Listed here are 14 crystals that contain zirconium and their volume per atom and band gap, each value calculated by VASP with MS1.

| crystal | structure | volume per atom (Å³) | band gap (eV) |
|---|---|---|---|
| ZrO2 | P4_2/nmc | 11.455 | 4.59 |
| Ba2ZrO4 | I4/mmm | 17.047 | 3.54 |
| ZrWMoO8 | Cm | 16.991 | 3.17 |
| Ba2ZrTiO6 | P4/mmm | 13.981 | 2.27 |
| Ca2ZrO4 | I4/mmm | 14.603 | 3.56 |
| ZrTaC2 | P-3m1 | 11.968 | 0.00 |
| ZrAs | NiAs type | 20.796 | 0.00 |
| ZrAs | R3m | 20.319 | 0.00 |
| ZrAs | P6_3/mmc | 20.317 | 0.00 |
| ZrNbC2 | P-3m1 | 12.062 | 0.00 |
| Zr2HfGeS8 | C222 | 24.484 | 0.95 |
| Ba4ZrHfTi2O12 | I4/mmm | 13.863 | 2.27 |
| ZrPb2O4 | I4/mmm | 15.838 | 2.05 |
| ZrCo2Si2 | I4/mmm | 13.217 | 0.00 |

- No clear relation between band gap and volume per atom shows in this table.
- For the 3 crystals that contain arsenic, mean volume per atom is 20.477 Å³. For all others it is 15.046 Å³.
- Of all entries, Zr2HfGeS8 has the largest volume per atom, 24.484 Å³, and ZrO2 the smallest volume per atom, 11.455 Å³.